The table below lists the surface energy, electron affinity and ionisation energy of 8 films with (11-20) faces, as calculated with PBEsol in GPAW 26.7.0.

| crystal | crystal structure | film | surface energy (J/m²) | electron affinity (eV) | ionisation energy (eV) |
|---|---|---|---|---|---|
| InN(11-20) | wurtzite | 5.3 Å | 1.499 | 4.88 | 5.296 |
| AlAgO2(11-20) | R-3m | 4.3 Å | 1.482 | 3.71 | 5.197 |
| AlB2Sb2As(11-20) | P3m1 | 7.6 Å | 0.974 | 4.51 | 4.893 |
| GaP(11-20) | wurtzite | 9.7 Å | 0.770 | 3.99 | 5.504 |
| PbSbAsO6(11-20) | P312 | 5.1 Å | 0.685 | 3.90 | 6.731 |
| AlBP2(11-20) | P3m1 | 13.9 Å | 0.543 | 4.19 | 4.563 |
| Mg3Se2S(11-20) | P3m1 | 8.3 Å | 0.522 | 3.44 | 6.309 |
| Na2Li2TeSe(11-20) | R3m | 11.8 Å | 0.278 | 2.36 | 4.607 |

The highest surface energy in the table belongs to InN(11-20) (1.499 J/m²), the lowest to Na2Li2TeSe(11-20) (0.278 J/m²). In most cases, the crystals whose electron affinity is larger are also those whose surface energy is higher. One exception is AlBP2(11-20). Its electron affinity of 4.19 eV exceeds the 3.71 eV of AlAgO2(11-20), while its surface energy, at 0.543 J/m², is lower than that of AlAgO2(11-20), at 1.482 J/m².